**Calculated substitution energy, change in volume per atom and distance to the site's neighbours of point defects in crystals that contain antimony**

The table lists the substitution energy, change in volume per atom and distance to the site's neighbours of 15 point defects in crystals that contain antimony. All values were calculated with PET-OMat-S in UPET.

```
crystal      crystal structure                                                             defect  substitution energy (eV)  change in volume (%)  mean distance to neighbours (Å)
AgSbTeSe                  P3m1  I-doped, −2% biaxial strain in the (0001) plane, cell of 36 atoms                       0.1                 1.859                            3.223
In2SbP                    P3m1                                         Te-doped, cell of 36 atoms                      -0.6                 0.427                            2.924
In2SbAs                   P3m1                                         Bi-doped, cell of 36 atoms                       0.4                 0.531                            2.904
SrZn2Sb2                 P-3m1                                         Se-doped, cell of 30 atoms                      -0.8                -0.589                            2.848
AlGaIn3Sb5                 R3m                                         Hf-doped, cell of 40 atoms                       0.8                 0.106                            2.810
Ba2SrPt3Sb3                R32                                         Cd-doped, cell of 36 atoms                       1.1                 0.071                            2.783
AlIn2Sb2As                P3m1                                         Se-doped, cell of 24 atoms                      -0.8                -1.091                            2.749
AlSb                  wurtzite                                         Ge-doped, cell of 36 atoms                       0.8                 0.287                            2.731
Ga3SbAsP                  P3m1                                         Te-doped, cell of 24 atoms                      -0.2                 0.900                            2.722
In4SbP3                  P-43m                                          S-doped, cell of 32 atoms                      -0.5                 0.559                            2.722
Ga4CdSb4Se                 R3m                                         Sn-doped, cell of 30 atoms                       0.5                 0.051                            2.651
Al3Ga3SbAs5               P3m1                                          P-doped, cell of 36 atoms                      -0.1                -0.687                            2.427
Al3In3Sb4P2               P3m1                                          N-doped, cell of 36 atoms                       1.6                -2.436                            2.295
Cu3SbS4                  I-42m                                          W-doped, cell of 32 atoms                      -0.6                -1.290                            2.261
Na3SbO4                  P-43n                                         Ge-doped, cell of 32 atoms                       0.6                -1.257                            1.788
```

The largest change in volume per atom belongs to I-doped AgSbTeSe, with 1.859 %. The smallest change in volume per atom belongs to N-doped Al3In3Sb4P2, with -2.436 %. There is a trend in the table. Crystals with a larger change in volume per atom tend to have a larger distance to the site's neighbours. An exception is Te-doped Ga3SbAsP. Its change in volume per atom is larger than that of Se-doped SrZn2Sb2, at 0.900 % against -0.589 %. Its distance to the site's neighbours is smaller, though, at 2.722 Å against 2.848 Å.